This table collects calculated density of states near the Fermi level and change in volume per atom for 12 point defects in crystals that contain nitrogen. All values come from PBEsol calculations carried out in Quantum ESPRESSO.

```
crystal,crystal structure,defect,DOS within 0.4 eV of the Fermi level (states/eV per atom),change in volume (%)
Hf3NbN4,Pm-3m,"O-doped, cell of 32 atoms",0.37,0.035
Zr6CN5,C2/m,20% As,0.30,11.115
In3AsPN,P3m1,25% O,0.12,2.980
Hf2Ti3N5,C2/m,"C-doped, cell of 30 atoms",0.38,0.386
TaNbCN,Pmm2,25% P,0.36,6.668
HfTiVN3,P3m1,16.7% O,0.52,0.936
Zr2CN,P4/mmm,"Hf-doped, cell of 32 atoms",0.24,-0.217
In2AsN,R3m,25% Sn,0.27,2.312
TaNb4N5,Amm2,25% Zr,0.29,2.324
HfN,NiAs type,"25% Zr, −3% biaxial strain in the (0001) plane",0.27,0.457
Al2Ga2PN3,P3m1,"S-doped, cell of 32 atoms",0.11,0.082
Cu4SnN4,P-43m,25% C,0.61,0.349
```

In this table the largest change in volume per atom belongs to Zr6CN5 with 20% As (11.115 %) and the smallest to Hf-doped Zr2CN (-0.217 %). No consistent connection between the change in volume per atom and the density of states near the Fermi level can be seen among these crystals. Splitting the table gives a mean change in volume per atom of 5.855 % for the 3 crystals that contain carbon and of 1.096 % for all others.